We calculated the effective hole mass and band gap of 7 crystals that contain lithium with RPBE, running the calculations in VASP. The table gathers the results. The structures used here were relaxed beforehand with PBE, another method.

| crystal | structure | hole mass (mₑ) | band gap (eV) |
|---|---|---|---|
| LiReO4 | Fd-3m | 2.916 | 4.11 |
| NaLiNb2O6 | R3 | 2.734 | 3.22 |
| KLiNb2O6 | R3m | 2.235 | 1.08 |
| LiTaO3 | R-3c | 1.814 | 3.25 |
| Li2Be2SiS | P4mm | 0.527 | 0.58 |
| Li2Be2GeS | P4mm | 0.474 | 0.49 |
| LiTl2Bi3Se6 | C2/m | 0.325 | 0.51 |

In this table, effective hole mass and band gap tend to move in the same direction, with a larger effective hole mass in most cases pairing with a larger band gap. Not every pair follows this rule. NaLiNb2O6 has a larger effective hole mass than LiTaO3 (2.734 mₑ against 1.814 mₑ), yet its band gap is smaller: 3.22 eV against 3.25 eV. The largest band gap belongs to LiReO4 (4.11 eV), the smallest to Li2Be2GeS (0.49 eV).